Calculated mean nearest-neighbour distance and electron affinity of films that contain lanthanum

Below are mean nearest-neighbour distance and electron affinity for 7 films that contain lanthanum. These are calculated values, obtained with LDA in CP2K.

```
crystal        crystal structure    film  mean nearest-neighbour distance (Å)  electron affinity (eV)
LaAlO3(100)               I4/mcm   5.4 Å                                1.926                    2.39
La2O3(0001)                P-3m1  18.1 Å                                2.407                    1.93
LaCuO2(11-20)               R-3m   3.9 Å                                1.878                    2.04
LaSO(110)                   Cmce  10.9 Å                                2.209                    1.91
LaAs2(001)                P2_1/c  20.3 Å                                2.658                    3.58
KLaTi2O6(100)              I-42m   5.5 Å                                1.954                    2.31
LaYO3(11-20)                P3m1   7.6 Å                                2.195                    1.53
```

In this table the electron affinity and the mean nearest-neighbour distance show no clear relation.